**Table of outward shift of the neighbours, defect formation energy and maximum shift of a host atom for zinc vacancies**

The table lists the outward shift of the neighbours, defect formation energy and maximum shift of a host atom of 12 zinc vacancies, calculated with PBEsol in the unnamed code.

```
crystal      crystal structure                                                                                 defect  mean outward shift of neighbours (Å)  defect formation energy (eV)  max. shift of a host atom (Å)
ZnGeSb2                  I-42d                                                           Zn vacancy, cell of 31 atoms                                -0.344                           1.1                          0.356
ZnHg3Te2Se2                 Cm                                                           Zn vacancy, cell of 31 atoms                                -0.112                           1.9                          0.327
Zn3Ga2Se6                   R3                                                           Zn vacancy, cell of 43 atoms                                -0.407                           2.5                          1.073
ZnCuS2                   P-4m2                                                           Zn vacancy, cell of 31 atoms                                -0.113                           3.2                          0.120
Zn2SeS                     R3m                                    Zn vacancy (next to 1 S and 3 Se), cell of 27 atoms                                -0.177                           3.3                          0.217
Zn3HgS4                     Pm      Zn vacancy (site 3 of 3), +2% biaxial strain in the (010) plane, cell of 31 atoms                                -0.013                           3.8                          0.165
Mg3Zn3SeS5                P3m1                                             Zn vacancy (site 2 of 3), cell of 47 atoms                                 0.060                           4.3                          0.172
MgZn3O4                     Cm  Zn vacancy (site 1 of 3), −2.4% biaxial strain in the (11-20) plane, cell of 31 atoms                                 0.206                           5.5                          0.489
MgZn7O8                   Amm2                                             Zn vacancy (site 2 of 4), cell of 31 atoms                                 0.171                           5.5                          0.178
CaZn5O6                   P3m1                                             Zn vacancy (site 3 of 5), cell of 35 atoms                                 0.562                           5.7                          1.216
MgZn4Cd3O8                  Cm                                             Zn vacancy (site 3 of 3), cell of 31 atoms                                 0.168                           5.7                          0.332
ScZn3GaO6                  R3m                                             Zn vacancy (site 3 of 3), cell of 32 atoms                                 0.271                           5.7                          0.326
```

The defect formation energy and the outward shift of the neighbours tend to rise together. The Zn vacancy in Zn2SeS and the Zn vacancy in ZnHg3Te2Se2 run against this tendency. The Zn vacancy in Zn2SeS has the higher defect formation energy, 3.3 eV against 1.9 eV, but its outward shift of the neighbours, -0.177 Å, is smaller than the -0.112 Å of the Zn vacancy in ZnHg3Te2Se2.